**Calculated change in volume per atom and distance to the site's neighbours of point defects in crystals that contain barium**

Below are the change in volume per atom and distance to the site's neighbours of 12 point defects in crystals that contain barium. All values come from PET-OMat-S+D3(BJ) calculations run in UPET 0.3.1.

```
crystal     crystal structure                                          defect  change in volume (%)  mean distance to neighbours (Å)
Ba2ZrTiO6               Fm-3m                       V-doped, cell of 40 atoms                -1.103                            2.020
Ba3Ti2SnO9               Cmm2                                         11.1% N                 1.471                            2.093
BaSr3F8                 Pm-3m                      La-doped, cell of 24 atoms                 1.424                            2.488
Ba2AgSb               Heusler                      Zn-doped, cell of 32 atoms                 0.014                            3.623
BaCl2                    Pnma                                        12.5% Te                 7.594                            3.698
BaPCl                      Cc  12.5% S, −3% biaxial strain in the (001) plane                -0.284                            2.105
BaSnS2                 P2_1/c                      La-doped, cell of 32 atoms                -2.287                            2.958
BaAl2Sb2O7                R32                      Ga-doped, cell of 48 atoms                 0.635                            1.848
BaCa2SbN               P4/mmm                                           25% O                -0.669                            2.583
Ba3HfTi2O9               Pmm2                      Sr-doped, cell of 30 atoms                -1.263                            2.866
BaSnF4                 P4/nmm                      Bi-doped, cell of 24 atoms                 0.215                            2.270
BaO                 NiAs type                      As-doped, cell of 48 atoms                 3.081                            3.054
```

Of all the crystals listed, BaCl2 with 12.5% Te has the largest distance to the site's neighbours at 3.698 Å, while Ga-doped BaAl2Sb2O7 has the smallest at 1.848 Å. The change in volume per atom does not follow the distance to the site's neighbours in any obvious way here.